### Films with (11-20) faces that contain sulfur: electron affinity, minimum direct gap and mean nearest-neighbour distance

The rows hold 11 films with (11-20) faces that contain sulfur. Their electron affinity, minimum direct gap and mean nearest-neighbour distance are calculated values, obtained with PBE in VASP.

```
crystal          crystal structure   film  electron affinity (eV)  minimum direct gap (eV)  mean nearest-neighbour distance (Å)
Cd3SeS2(11-20)                P3m1  8.5 Å                    4.36                    1.549                                2.533
Mg3TeSeS(11-20)               P3m1  8.6 Å                    3.40                    2.306                                2.515
CdS(11-20)                wurtzite  6.3 Å                    4.09                    2.004                                2.506
Cd2SeS(11-20)                  R3m  8.6 Å                    4.37                    1.502                                2.547
SnPbTeS(11-20)                 R3m  6.6 Å                    3.99                    0.709                                2.742
Y2SO2(11-20)                 P-3m1  3.8 Å                    2.30                    2.724                                2.230
BaAg2S2(11-20)               P-3m1  8.8 Å                    3.01                    1.074                                2.665
Hg3TeSeS(11-20)               P3m1  4.5 Å                    4.16                    1.203                                2.600
ZnBeTeS(11-20)                 R3m  3.9 Å                    2.85                    3.238                                2.197
Zn5SeS4(11-20)                 R3m  7.8 Å                    3.72                    2.274                                2.313
Cd5SeS4(11-20)                 R3m  4.2 Å                    3.89                    2.065                                2.496
```

The largest mean nearest-neighbour distance belongs to SnPbTeS(11-20) (2.742 Å), and the smallest mean nearest-neighbour distance to ZnBeTeS(11-20) (2.197 Å). Sort the rows by minimum direct gap, and the mean nearest-neighbour distance mostly falls. One exception is Mg3TeSeS(11-20). Its minimum direct gap is larger than that of Cd5SeS4(11-20), 2.306 eV against 2.065 eV. Yet its mean nearest-neighbour distance is larger, 2.515 Å against 2.496 Å.